**Computed ionisation energy, electron affinity and minimum direct gap across films with (0001) faces**

For 10 films with (0001) faces, we calculated the ionisation energy, electron affinity and minimum direct gap using HSE06@PBE as implemented in GPAW, and the results are collected here. The crystal structures were relaxed beforehand with PBEsol.

| crystal | crystal structure | film | ionisation energy (eV) | electron affinity (eV) | minimum direct gap (eV) |
|---|---|---|---|---|---|
| CO2(0001) | – | 8 Å, O at the surface | 10.644 | 3.058 | 7.75 |
| SiO2(0001) | P3_121 | 12.7 Å | 9.739 | 4.045 | 5.75 |
| GeO2(0001) | P3_121 | 5.7 Å | 9.525 | 5.679 | 3.90 |
| Lu2O3(0001) | P-3m1 | 5.6 Å | 7.934 | 2.454 | 5.76 |
| MgSnO3(0001) | R-3 | 18.8 Å | 7.448 | 2.906 | 4.62 |
| In2S3(0001) | R-3c | 11.7 Å | 7.399 | 5.705 | 1.70 |
| Ga2Se3(0001) | P6_122 | 6.4 Å | 6.239 | 3.609 | 2.80 |
| Si(0001) | P6_3/mmc | 6.3 Å, H-capped | 5.103 | 3.250 | 2.49 |
| SiGe(0001) | R-3m | 19.2 Å, H-capped | 4.823 | 3.441 | 1.68 |
| CaMg2Bi2(0001) | P-3m1 | 22.8 Å | 3.996 | 2.754 | 1.24 |

At the two ends of the minimum direct gap range sit CO2(0001), with 7.75 eV, and CaMg2Bi2(0001), with 1.24 eV. The ionisation energy and the minimum direct gap broadly rise together: where the ionisation energy is higher, the minimum direct gap is mostly larger. The trend does not hold for SiO2(0001) and Lu2O3(0001). Although SiO2(0001) has the higher ionisation energy (9.739 eV versus 7.934 eV), its minimum direct gap of 5.75 eV is smaller than the 5.76 eV of Lu2O3(0001).